Scope: 16 crystals that contain aluminium. Quantities: effective electron mass, effective hole mass and band gap. Method: WC, run in SIESTA. Structures: relaxed in advance with PBEsol, not with the method used for these values. The mean atomic mass is not a calculated result. It follows from the chemical formula.

| crystal | electron mass (mₑ) | mean atomic mass (u) | hole mass (mₑ) | band gap (eV) |
|---|---|---|---|---|
| ScAl6InN8 (Cm) | 0.32 | 27.1 | 2.101 | 2.65 |
| AlGaO3 (R3m) | 0.32 | 28.9 | 0.771 | 2.64 |
| Sc3AlGa2N6 (Cm) | 0.33 | 32.1 | 0.756 | 2.73 |
| YAlO3 (Imma) | 0.77 | 32.8 | 0.972 | 4.35 |
| LaAl2FeO6 (I-42m) | 2.03 | 34.5 | 0.911 | 0.58 |
| GaAlP2 (P3m1) | 0.27 | 39.7 | 0.321 | 1.40 |
| Al2AsP (P-4m2) | 0.28 | 40.0 | 0.280 | 1.09 |
| YAlS3 (Imma) | 0.78 | 42.4 | 0.598 | 1.09 |
| Al3As2P (P3m1) | 0.31 | 43.6 | 0.278 | 1.29 |
| Al4As3P (P-43m) | 0.30 | 45.5 | 0.257 | 1.25 |
| Al2In2S5O (C2) | 0.14 | 46.0 | 0.477 | 0.69 |
| AlInS3 (R32) | 0.13 | 47.6 | 0.655 | 1.52 |
| YAlGaBiO6 (R3) | 0.46 | 49.1 | 1.581 | 2.83 |
| AlGa2As2P (C2) | 0.10 | 57.9 | 0.176 | 1.34 |
| AlIn5P6 (P-4m2) | 0.08 | 65.6 | 0.171 | 1.00 |
| AlAgTeS (I2_12_12_1) | 0.18 | 73.6 | 0.475 | 1.05 |

- The effective electron mass ranges from 0.08 mₑ for AlIn5P6 to 2.03 mₑ for LaAl2FeO6.
- As a rule, the effective electron mass is larger for the crystals whose effective hole mass is larger.
- One exception is AlInS3 against Al3As2P: AlInS3 has the larger effective hole mass (0.655 mₑ against 0.278 mₑ), yet its effective electron mass is smaller (0.13 mₑ against 0.31 mₑ).
- Likewise, ScAl6InN8 and YAlS3 do not follow the tendency: although the effective hole mass of ScAl6InN8 (2.101 mₑ) is larger than that of YAlS3 (0.598 mₑ), the effective electron mass of ScAl6InN8 (0.32 mₑ) is smaller than that of YAlS3 (0.78 mₑ).
- Averaged over the 5 crystals that contain oxygen, the effective electron mass is 0.74 mₑ. Over the remaining crystals it is 0.28 mₑ.

The calculations do not address whether these crystals can all be made. Some have not been made.